### Calculated values: volume per atom, density of states near the Fermi level and density of crystals that contain niobium

Listed here are the volume per atom, density of states near the Fermi level and density of 10 crystals that contain niobium. Each value was computed with rev-vdW-DF2 in VASP 6.6.1.

| crystal | volume per atom (Å³) | DOS within 0.2 eV of the Fermi level (states/eV per atom) | density (g/cm³) |
|---|---|---|---|
| HfNb3Si4 (Pm) | 15.9 | 0.546 | 7.46 |
| NbTeSe (P-6m2) | 24.2 | 1.097 | 6.84 |
| TiNbPb2O6 (Pmm2) | 12.9 | 0.255 | 8.39 |
| YNbTe2Se2 (P-6m2) | 27.1 | 0.992 | 6.08 |
| NbWO4 (I-4m2) | 11.3 | 0.241 | 8.35 |
| NbMoSe4 (Cm) | 20.9 | 0.621 | 6.70 |
| NbFeSe4 (P-6m2) | 20.3 | 0.722 | 6.34 |
| NbFeSe4 (P2/m) | 20.3 | 0.529 | 6.33 |
| NbPtTe2S2 (P2/m) | 22.1 | 0.548 | 7.59 |
| NbReSe2S2 (P3m1) | 19.7 | 0.787 | 7.03 |

Of these crystals, NbTeSe has the highest density of states near the Fermi level, at 1.097 states/eV per atom. NbWO4 has the lowest density of states near the Fermi level, at 0.241 states/eV per atom. Most pairs of crystals follow one pattern. The one with the larger volume per atom also has the higher density of states near the Fermi level. One exception is NbPtTe2S2 against NbReSe2S2. NbPtTe2S2 has the larger volume per atom (22.1 Å³ against 19.7 Å³), but its density of states near the Fermi level is lower: 0.548 states/eV per atom against 0.787 states/eV per atom. Crystals that contain selenium, 6 of them, have a mean density of states near the Fermi level of 0.791 states/eV per atom. The remaining ones have a mean of 0.398 states/eV per atom.